In this exercise we work with 10 crystals of space group Pmm2, whose density of states near the Fermi level, formation energy and density were computed at the r2SCAN level in the unnamed code. The mean atomic mass is not a calculated result: it follows directly from the formula.

| crystal | mean atomic mass (u) | DOS within 0.2 eV of the Fermi level (states/eV per atom) | formation energy (eV/atom) | density (g/cm³) |
|---|---|---|---|---|
| NbVCN | 42 | 0.682 | -0.74 | 7.018 |
| Pt2WMo | 167 | 0.619 | -0.30 | 18.315 |
| CuPtMo2 | 113 | 0.547 | -0.07 | 12.942 |
| Ti2VWSi4 | 55 | 0.521 | -0.32 | 6.433 |
| VW2MoC4 | 70 | 0.392 | -0.21 | 11.543 |
| ZrNb3N4 | 53 | 0.362 | -1.44 | 8.059 |
| InCu6Sn | 77 | 0.332 | 0.30 | 8.541 |
| CuAg5Sn2 | 105 | 0.276 | 0.06 | 9.647 |
| Nb3MoN4 | 54 | 0.240 | -1.05 | 8.522 |
| RuOsB4 | 56 | 0.190 | -0.28 | 10.225 |

At the top of the range stands InCu6Sn, with a formation energy of 0.30 eV/atom. At the bottom stands ZrNb3N4, with -1.44 eV/atom. As a rule, though not without exceptions, a higher mean atomic mass goes together with a higher formation energy in this table. Against the tendency, Pt2WMo combines a higher mean atomic mass than InCu6Sn (167 u against 77 u) with a formation energy that is lower (-0.30 eV/atom against 0.30 eV/atom). If only the 3 crystals that contain niobium are taken, the mean formation energy is -1.08 eV/atom. Without them it is -0.12 eV/atom.